## Results for crystals of three elements: transverse speed of sound and Poisson's ratio

Calculations with MACE-MPA-0 in MACE 0.3.16 gave the transverse speed of sound and Poisson's ratio of 7 crystals of three elements, which are listed in the table.

\begin{tabular}{lrr}
\hline
crystal & transverse speed of sound (km/s) & Poisson's ratio \\
\hline
Ta2NbC3 (Cmcm) & 4.1 & 0.264 \\
Co3IrSi4 (R3) & 3.6 & 0.301 \\
Ba2SrO3 (Cmcm) & 2.3 & 0.302 \\
Ca3ZnO4 (R-3m) & 3.4 & 0.331 \\
AlCd2Cu (Pm) & 1.5 & 0.368 \\
NiPd5Si3 (Amm2) & 2.1 & 0.389 \\
GaAuBi2 (P4/mmm) & 0.7 & 0.455 \\
\hline
\end{tabular}

The transverse speed of sound mostly fell as the Poisson's ratio rose across the table. Ca3ZnO4 (Poisson's ratio 0.331, transverse speed of sound 3.4 km/s) and Ba2SrO3 (Poisson's ratio 0.302, transverse speed of sound 2.3 km/s) did not fit: the crystal with the higher Poisson's ratio had the higher transverse speed of sound.